**Density, Poisson's ratio and longitudinal speed of sound across crystals of space group I4/mmm**

This section reports the density, Poisson's ratio and longitudinal speed of sound of 6 crystals of space group I4/mmm. The values were computed at the PBE level using CP2K 2026.2.

| crystal | density (g/cm³) | Poisson's ratio | longitudinal speed of sound (km/s) |
|---|---|---|---|
| ReGe2 | 11.9 | 0.278 | 4.84 |
| NbMo2 | 9.5 | 0.314 | 6.16 |
| TaSi2 | 8.9 | 0.188 | 6.45 |
| YPd2Si2 | 6.9 | 0.321 | 5.44 |
| YNi2Si2 | 5.8 | 0.275 | 6.34 |
| Zr2N2O | 4.1 | 0.379 | 6.92 |

The longitudinal speed of sound ranges from 4.84 km/s for ReGe2 to 6.92 km/s for Zr2N2O. Crystals with a higher longitudinal speed of sound tend to have a lower density. NbMo2 and YPd2Si2 run against this tendency. NbMo2 has the higher longitudinal speed of sound (6.16 km/s against 5.44 km/s), yet its density is higher (9.5 g/cm³ against 6.9 g/cm³).